## Crystals that contain cobalt compared by density and formation energy

The table lists the density and formation energy of 10 crystals that contain cobalt, all calculated with PBEsol in VASP 6.6.1.

\begin{tabular}{lrrr}
\hline
crystal & structure & density (g/cm³) & formation energy (eV/atom) \\
\hline
Li2VCo3O8 & R-3m & 4.9 & -1.71 \\
ZrHfCo4Si4 & C2/m & 7.9 & -0.87 \\
ZrHfCo4Si3Ge & Amm2 & 8.3 & -0.78 \\
MgCo6Si6 & P6/mmm & 6.0 & -0.57 \\
CoNi2PdSi2Ge2 & Pmm2 & 8.0 & -0.40 \\
MgCo6Ge6 & P6/mmm & 8.2 & -0.32 \\
Co4NiSn10 & I4/mmm & 8.6 & -0.17 \\
FeCo2 & C2/m & 9.0 & 0.04 \\
Fe3CoNi & R3m & 8.9 & 0.07 \\
CoRu & P2/m & 11.3 & 0.16 \\
\hline
\end{tabular}

Of the crystals in the table, CoRu has the highest density, at 11.3 g/cm³, while Li2VCo3O8 has the lowest, at 4.9 g/cm³. The density and the formation energy largely go together: a higher density usually comes with a higher formation energy. ZrHfCo4Si3Ge and CoNi2PdSi2Ge2 provide a counterexample. The density of ZrHfCo4Si3Ge is higher (8.3 g/cm³ against 8.0 g/cm³), but the formation energy of ZrHfCo4Si3Ge is lower (-0.78 eV/atom against -0.40 eV/atom).